## Densities of states near the Fermi level for a set of crystals that contain molybdenum

Calculations with VASP at the SCAN level have now been completed for 6 crystals that contain molybdenum, and the table gives their densities of states near the Fermi level. Before these calculations, all structures were relaxed with r2SCAN. The mean atomic mass is not a calculated result but follows from the formula.

\begin{tabular}{lrrr}
\hline
crystal & structure & mean atomic mass (u) & DOS within 0.2 eV of the Fermi level (states/eV per atom) \\
\hline
TaW4Mo3 & Cmmm & 150.52 & 0.421 \\
WMo3 & P2/m & 117.92 & 0.507 \\
WMoSb2P2 & Cm & 97.54 & 0.186 \\
Ta3MoO6 & R3 & 73.48 & 0.540 \\
Nb3MoO6 & R3 & 47.07 & 0.641 \\
V3MoO6 & R3 & 34.48 & 0.615 \\
\hline
\end{tabular}

In general, the mean atomic mass is lower where the density of states near the Fermi level is higher, with some exceptions. Against this trend, TaW4Mo3 has a higher density of states near the Fermi level than WMoSb2P2 (0.421 states/eV per atom and 0.186 states/eV per atom), but its mean atomic mass of 150.52 u is higher than the 97.54 u of WMoSb2P2.